In this table, 7 crystals that contain cadmium appear with their bulk modulus, shear modulus and effective electron mass. None of the numbers were measured. All were calculated with WC in SIESTA.

\begin{tabular}{lrrrr}
\hline
crystal & structure & bulk modulus (GPa) & shear modulus (GPa) & electron mass (mₑ) \\
\hline
Zn3CdO4 & P-43m & 157.7 & 38.98 & 0.081 \\
MgZn2CdO4 & I-42m & 131.4 & 30.71 & 0.170 \\
CaCdPF & P4/nmm & 65.8 & 30.31 & 0.235 \\
MgCdSi2As4 & I-4 & 64.4 & 29.18 & 0.087 \\
MgZn2CdSe4 & P-42m & 54.9 & 19.69 & 0.110 \\
Mg2ZnCdSe4 & P-42m & 50.3 & 16.11 & 0.135 \\
Mg5Cd3Se8 & P222 & 53.0 & 14.93 & 0.151 \\
\hline
\end{tabular}

As far as this table goes, shear modulus does not follow effective electron mass in any clear way. Of all entries, CaCdPF has the largest effective electron mass (0.235 mₑ) and Zn3CdO4 the smallest (0.081 mₑ).